Computed band gaps: crystals that contain zinc

We calculated the band gaps for 12 crystals that contain zinc and collected the results in the table below. The method was LDA, and the program was Quantum ESPRESSO. The structures used here came from an earlier relaxation with r2SCAN. We did not calculate the mean atomic mass. It came straight from the formula of each crystal.

```
crystal            band gap (eV)  mean atomic mass (u)
ZnSiN2 (Pna2_1)              3.4                    30
Zn2SiGeN4 (Pc)               2.8                    36
ZnGe2O5 (P-1)                2.1                    36
ZnS (R3m)                    1.9                    49
Mg5Zn3Se4S4 (Cm)             1.7                    48
Zn4SeS3 (Pmm2)               1.5                    55
MgZn2O3 (Imm2)               1.5                    34
Zn4Se3S (P3m1)               1.1                    66
Zn2HgS3 (R3m)                0.5                    71
ZnSnAs2 (P-4m2)              0.0                    83
MgZnGeSb2 (P-6m2)            0.0                    81
Zn2InN (R-3m)                0.0                    65
```

Next we compared the band gap with the mean atomic mass. Crystals with a larger band gap mostly had a lower mean atomic mass, though not in every case. The trend did not hold for every pair. ZnS had the larger band gap (1.9 eV against 1.5 eV), yet its mean atomic mass (49 u) was higher than that of MgZn2O3 (34 u).